### Maximum shift of a host atom and defect formation energy across a set of mercury vacancies

We take 15 mercury vacancies and compare their maximum shift of a host atom and defect formation energy, calculated with MACE-MPA-0 using MACE 0.3.16.

| crystal | crystal structure | defect | max. shift of a host atom (Å) | defect formation energy (eV) |
|---|---|---|---|---|
| Ba2CuHgO4 | P4/mmm | Hg vacancy, cell of 31 atoms | 0.680 | 1.285 |
| Ba2ZnHgO4 | P4/mmm | Hg vacancy, +2% biaxial strain in the (001) plane, cell of 31 atoms | 0.437 | 1.438 |
| ZnHgSiSe4 | I-4 | Hg vacancy, cell of 34 atoms | 0.416 | 0.824 |
| ZnHgS2 | R3m | Hg vacancy (site 1 of 2), cell of 31 atoms | 0.407 | 1.485 |
| Cd3HgTe2SeS | Cm | Hg vacancy, cell of 31 atoms | 0.391 | 0.960 |
| Zn3Hg2Se3S2 | R3m | Hg vacancy (next to 3 S and 1 Se), cell of 29 atoms | 0.334 | 1.450 |
| CdHgPI | Pmm2 | Hg vacancy, cell of 31 atoms | 0.330 | 1.162 |
| Hg3Te2S | P3m1 | Hg vacancy (next to 4 Te), cell of 23 atoms | 0.302 | 0.673 |
| Hg6TeSe5 | P3m1 | Hg vacancy (site 3 of 6), cell of 35 atoms | 0.284 | 1.177 |
| ZnCd2Hg3Te6 | P3m1 | Hg vacancy (site 3 of 3), cell of 35 atoms | 0.270 | 0.762 |
| HgSnCO | R3m | Hg vacancy, cell of 63 atoms | 0.247 | 1.141 |
| CdHgAsI | R3m | Hg vacancy, cell of 27 atoms | 0.240 | 0.768 |
| MgHg2N2 | P-3m1 | Hg vacancy, cell of 34 atoms | 0.214 | 0.876 |
| MgHgS2 | R3m | Hg vacancy, cell of 27 atoms | 0.198 | 2.097 |
| MnHg | CsCl type | Hg vacancy, cell of 31 atoms | 0.075 | 1.525 |

The largest maximum shift of a host atom belongs to the Hg vacancy in Ba2CuHgO4, at 0.680 Å, and the smallest maximum shift of a host atom to the Hg vacancy in MnHg, at 0.075 Å. In this table, defect formation energy and maximum shift of a host atom show no clear relation. Split the table: the 3 crystals that contain oxygen average 0.455 Å in maximum shift of a host atom, the remaining ones 0.288 Å. The defect energies are for neutral defects, with atoms exchanged with the pure elements.